# Computed surface energy and mean nearest-neighbour distance for a set of films with (311) faces

Calculated surface energy and mean nearest-neighbour distance are given below for 12 films with (311) faces. All values were obtained with PET-MAD-S 1.6 using UPET.

```
crystal	crystal structure	film	surface energy (J/m²)	mean nearest-neighbour distance (Å)
Mg(311)	fcc	8.1 Å	0.826	3.092
Ag(311)	fcc	7.3 Å	1.105	2.830
Ir(311)	fcc	6.9 Å	2.918	2.601
Ta(311)	bcc	4.5 Å	2.943	2.596
Ru(311)	fcc	11.5 Å	3.004	2.583
Cu3Pt(311)	Cu3Au type	4.4 Å	1.991	2.497
Cu(311)	fcc	17.0 Å	1.863	2.493
Al2Ru(311)	antifluorite	12.2 Å	1.803	2.443
Al2Pd(311)	antifluorite	3.6 Å	1.651	2.417
AuGe2(311)	fluorite	3.7 Å	0.733	2.410
Mn(311)	fcc	13.6 Å	3.459	2.327
SrF2(311)	fluorite	5.3 Å	1.084	2.308
```

The surface energy shows no obvious dependence on the mean nearest-neighbour distance across the table. A similar mean nearest-neighbour distance does not guarantee a similar surface energy: Mn(311) and SrF2(311) have a mean nearest-neighbour distance of 2.327 Å and 2.308 Å, but a surface energy of 3.459 J/m² and 1.084 J/m². Mn(311) has the highest surface energy in the table, at 3.459 J/m², while AuGe2(311) has the lowest, at 0.733 J/m².